Table of work function and density of states near the Fermi level for films with (11-20) faces

Here we list 14 films with (11-20) faces together with their work function and density of states near the Fermi level. The values are results of LDA calculations that we run in CP2K. We relax the crystal structures with PBE before these calculations.

```
crystal,crystal structure,film,work function (eV),DOS within 0.2 eV of the Fermi level (states/eV per atom)
Zr4C3N(11-20),R-3m,8.3 Å,3.732,0.3
TiMoC(11-20),P3m1,7.5 Å,3.775,0.8
Ti2AlN(11-20),P6_3/mmc,4.5 Å,3.802,0.6
Ti4CN3(11-20),R-3m,4.5 Å,3.881,0.4
Ti(11-20),P6/mmm,6.9 Å,4.357,2.0
NiSnAs2(11-20),R3m,8.0 Å,4.463,0.6
Si5Pb3(11-20),R3m,6.4 Å,4.505,0.2
In3NiAg(11-20),P3m1,9.3 Å,4.505,0.5
MnNiGe(11-20),P6_3/mmc,4.1 Å,4.598,0.8
Co3Ge2(11-20),P-6m2,3.9 Å,4.689,1.3
MoN(11-20),P6_3/mmc,7.1 Å,4.728,0.6
CoAgAs2(11-20),P-3m1,5.7 Å,5.027,0.9
Ni2SeS(11-20),P-6m2,5.4 Å,5.135,0.8
VB2(11-20),P6/mmm,7.5 Å,5.642,0.4
```

The work function ranges from 3.732 eV for Zr4C3N(11-20) to 5.642 eV for VB2(11-20). We find no clear link between density of states near the Fermi level and work function in these data. A mean work function of 3.796 eV holds for the 3 crystals that contain carbon, against 4.677 eV for the remaining ones.